Computed band gap, mean nearest-neighbour distance and effective hole mass for a set of crystals of space group Cmm2

Here the band gap, mean nearest-neighbour distance and effective hole mass of 7 crystals of space group Cmm2 are shown. Each value was calculated in Quantum ESPRESSO, with PBEsol as the method. The band gaps obtained here with PBEsol are expected to be smaller than measured ones, as is usually the case.

| crystal | band gap (eV) | mean nearest-neighbour distance (Å) | hole mass (mₑ) |
|---|---|---|---|
| Zn3CdTe2S2 | 0.65 | 2.452 | 0.217 |
| NbAg3Te2S2 | 1.05 | 2.483 | 0.457 |
| Ba2Ti3PbO9 | 1.86 | 2.053 | 0.823 |
| Zr2TiSiO8 | 2.19 | 1.893 | 2.344 |
| Si2GeSnO8 | 2.43 | 1.817 | 1.377 |
| ZrSi2GeO8 | 2.44 | 1.821 | 1.713 |
| HfSi2GeO8 | 2.64 | 1.821 | 1.677 |

A larger mean nearest-neighbour distance mostly goes with a smaller band gap in this table, but not in every case. Not all crystals follow the trend, as HfSi2GeO8 and Si2GeSnO8 show. The mean nearest-neighbour distance is larger for HfSi2GeO8 (1.821 Å versus 1.817 Å), but the band gap of HfSi2GeO8, 2.64 eV, is larger than that of Si2GeSnO8, 2.43 eV. Of all crystals in the table, HfSi2GeO8 has the largest band gap, 2.64 eV, while Zn3CdTe2S2 has the smallest band gap, 0.65 eV. For the 4 crystals that contain silicon, the band gap averages 2.42 eV. The remaining crystals average 1.19 eV.